For 7 crystals of space group P6_3/mmc, the formation energy, maximum atomic spin moment and degree of spin polarisation near the Fermi level given below were computed with VASP at the PBEsol level.

\begin{tabular}{lrrr}
\hline
crystal & formation energy (eV/atom) & max. spin moment of an atom (μB) & degree of spin polarisation (\%) \\
\hline
MnNiSi & -0.4887 & 2.27 & 8.0 \\
TiMnN2 & -1.0582 & 2.17 & 9.2 \\
MnPtGe & -0.2798 & 3.35 & 25.4 \\
CuMoN2 & -0.0862 & 0.34 & 45.2 \\
NiAuO2 & -0.6299 & 0.65 & 59.2 \\
LiTlCo2 & 0.3308 & 1.40 & 60.4 \\
CoCuPt & 0.1246 & 1.86 & 74.7 \\
\hline
\end{tabular}

In general, the formation energy is higher where the degree of spin polarisation near the Fermi level is higher, although the relation is not strict. A counterexample is given by NiAuO2 and MnPtGe. With a degree of spin polarisation near the Fermi level of 59.2 %, NiAuO2 exceeds MnPtGe (25.4 %) in this respect, but its formation energy, −0.6299 eV/atom, is lower than the −0.2798 eV/atom found for MnPtGe.

The highest formation energy in the table, 0.3308 eV/atom, belongs to LiTlCo2, and the lowest, −1.0582 eV/atom, to TiMnN2. Crystals that contain manganese, 3 in number, show a mean formation energy of −0.6089 eV/atom, whereas the others show a mean of −0.0652 eV/atom.